# Computed elastic constant C44 and elastic constant C13 for a set of crystals that contain oxygen

This entry collects the elastic constant C44 and elastic constant C13 of 15 crystals that contain oxygen. The values are results of MACE-MPA-0 calculations performed with MACE 0.3.16. Unlike the other columns, the mean atomic mass requires no calculation, being fixed by the formula.

| crystal | C44 (GPa) | C13 (GPa) | mean atomic mass (u) |
|---|---|---|---|
| RbLaSi2O6 (P4/mmm) | 191 | 160 | 37.7 |
| LiAuIr2O6 (R3) | 61 | 141 | 68.4 |
| HfVO4 (I4_1md) | 87 | 140 | 48.9 |
| Li2TaAsO6 (R-3) | 127 | 112 | 36.6 |
| Mg4CuO5 (I4/m) | 111 | 111 | 24.1 |
| LuTiSO6 (P312) | 70 | 106 | 39.0 |
| Zn2Al3GaO8 (R-3m) | 77 | 103 | 29.2 |
| La2ZnSiO6 (R-3) | 64 | 102 | 46.7 |
| Sc3Zn2InO8 (R-3m) | 55 | 95 | 36.3 |
| Ba3TaRhO7 (I4mm) | 35 | 73 | 67.3 |
| NaTiSnBiO6 (R3) | 66 | 68 | 49.5 |
| CsBiO2 (R-3m) | 23 | 32 | 93.5 |
| YCd4SbS2O2 (P4/mmm) | 10 | 31 | 75.6 |
| SrCaO4 (I422) | 16 | 25 | 31.9 |
| Na2SeO (P31m) | 3 | 4 | 35.2 |

A tendency is apparent: the elastic constant C13 is mostly higher in those crystals where the elastic constant C44 is higher. The tendency does not hold for Zn2Al3GaO8 and LiAuIr2O6. With an elastic constant C44 of 77 GPa, Zn2Al3GaO8 lies above LiAuIr2O6 at 61 GPa, yet the elastic constant C13 of Zn2Al3GaO8 is lower, with 103 GPa against 141 GPa. Another departure concerns NaTiSnBiO6 and Sc3Zn2InO8. Although NaTiSnBiO6 possesses the higher elastic constant C44 of the two, 66 GPa as opposed to 55 GPa, its elastic constant C13 of 68 GPa is lower than that of Sc3Zn2InO8, which is 95 GPa. At the upper end of the range in elastic constant C13 stands RbLaSi2O6, with 160 GPa. At the lower end stands Na2SeO, with 4 GPa. The present calculations say nothing about whether each of these crystals can be made, and a number of them remain hypothetical.